Below are PBEsol values of bulk modulus, elastic constant C11 and volume per atom for 8 crystals of two elements, all calculated with CP2K.

| crystal | bulk modulus (GPa) | C11 (GPa) | volume per atom (Å³) |
|---|---|---|---|
| SiGe (zinc blende) | 76.6 | 129.97 | 21.9 |
| BP (wurtzite) | 166.7 | 410.15 | 11.6 |
| Ge3N4 (P6_3/m) | 169.6 | 274.39 | 12.8 |
| SiSn3 (P-4m2) | 44.3 | 81.27 | 32.3 |
| PdSn2 (fluorite) | 83.5 | 118.64 | 23.5 |
| CaF2 (fluorite) | 85.3 | 162.93 | 13.4 |
| RhTe (NiAs type) | 134.0 | 181.39 | 20.3 |
| PbS (rock salt) | 56.5 | 136.61 | 26.4 |

The volume per atom is usually smaller where the bulk modulus is higher. Exceptions exist. One is Ge3N4, whose bulk modulus of 169.6 GPa is higher than the 166.7 GPa of BP, while its volume per atom of 12.8 Å³ is larger than the 11.6 Å³ of BP. The largest volume per atom in the table belongs to SiSn3 (32.3 Å³), the smallest volume per atom to BP (11.6 Å³).